# Computed values of minimum optical phonon frequency, mean nearest-neighbour distance and maximum zone-centre phonon frequency without LO shift across crystals of four elements

Calculations with PET-OMat-S in UPET were carried out for 10 crystals of four elements. The table gives the resulting minimum optical phonon frequency, mean nearest-neighbour distance and maximum zone-centre phonon frequency without LO shift.

```
crystal	structure	min. optical phonon at Γ (cm⁻¹)	mean nearest-neighbour distance (Å)	max. phonon at Γ, no LO shift (cm⁻¹)
WSi2GeO8	P3m1	-145.91	1.6661	1191
Li3Co2NiO6	C2/m	165.58	1.9570	554
ZrTi2VO8	Cmm2	-100.75	1.9557	763
YScAlN3	C2/m	131.66	2.1611	646
Zn2Cd2TeSe3	Fmm2	49.91	2.5747	187
NaLiZr4O8	F-43m	86.82	2.1703	545
VSi2BiO8	I-4m2	121.51	1.7375	1014
Si2Ge3Pb2C	Fmm2	-44.00	2.2338	767
Pb2BiAsS6	C2/m	-68.52	2.5756	264
Li2NbBiSe6	P4/m	-197.33	2.6859	190
```

In this table, the mean nearest-neighbour distance shows no clear dependence on the minimum optical phonon frequency. Of the crystals in the table, Li3Co2NiO6 has the highest minimum optical phonon frequency at 165.58 cm⁻¹, and Li2NbBiSe6 the lowest at -197.33 cm⁻¹. A negative value among the phonon frequencies stands for an imaginary frequency. It follows that the structure is unstable in the form in which it was calculated.